## Lattice parameter b and density across a set of crystals of space group Amm2 that contain oxygen

Each row of the table belongs to one of 14 crystals of space group Amm2 that contain oxygen and gives lattice parameter b and density, calculated with PBE in ABINIT 10.8.3.

```
crystal    b (Å)  density (g/cm³)
HfTiPb2O6   5.81             8.78
MgZn2CdO4   7.97             4.94
NaNbO3      5.66             4.26
Ba2HfTiO6   5.88             7.00
CsNbO3      7.22             4.70
CaTi2PbO6   7.60             5.51
PbTiO3      5.69             7.74
KNbO3       5.79             4.46
BaZr2PbO6   5.95             6.87
SrCaTi2O6   7.67             4.35
Zn3CdO4     6.73             5.79
NaLiCl2O8   6.83             2.26
TiGeO3      5.59             4.43
SrTiO3      5.58             4.97
```

Comparing the density with the lattice parameter b row by row gives no clear pattern. For MgZn2CdO4 and SrTiO3, similar values of density, 4.94 g/cm³ and 4.97 g/cm³, come with distinct values of lattice parameter b, 7.97 Å and 5.58 Å. On average, the density is 7.22 g/cm³ for the 4 crystals that contain lead and 4.72 g/cm³ for the others.

Caution: some of these crystals exist only on paper, and calculations like these cannot tell whether all of them can be made.